The values in the table were not taken from experiment but calculated with GFN1-xTB in tblite: they gave the Young's modulus, bulk modulus and maximum zone-centre phonon frequency without LO shift of 10 crystals that contain silicon. Only the mean atomic mass was independent of the calculations, being fixed by the formula of each crystal.

| crystal | structure | mean atomic mass (u) | Young's modulus (GPa) | bulk modulus (GPa) | max. phonon at Γ, no LO shift (cm⁻¹) |
|---|---|---|---|---|---|
| SiGe9 | Imm2 | 68 | 88.2 | 69 | 308.16 |
| SiGe7 | Amm2 | 67 | 69.4 | 66 | 310.00 |
| Si5Ge5PbC | Cm | 60 | 100.8 | 82 | 735.21 |
| SiGe | I-4m2 | 50 | 102.7 | 78 | 432.54 |
| NbSi3Ge2C2 | Cm | 43 | 101.2 | 94 | 820.15 |
| TaSi4C5 | Cm | 35 | 221.9 | 184 | 791.08 |
| HfSi4C5 | Cm | 35 | 223.5 | 176 | 818.13 |
| HfSi5N8 | I-4 | 31 | 177.9 | 189 | 854.64 |
| Si7SnC8 | Pm | 26 | 310.1 | 198 | 848.64 |
| SiC | R-3m | 20 | 309.2 | 197 | 834.66 |

When the crystals were compared by maximum zone-centre phonon frequency without LO shift and by bulk modulus, a higher maximum zone-centre phonon frequency without LO shift was mostly matched by a higher bulk modulus. This did not hold for NbSi3Ge2C2 and TaSi4C5. Although the maximum zone-centre phonon frequency without LO shift was higher for NbSi3Ge2C2 (820.15 cm⁻¹) than for TaSi4C5 (791.08 cm⁻¹), the bulk modulus of NbSi3Ge2C2 (94 GPa) was lower than that of TaSi4C5 (184 GPa).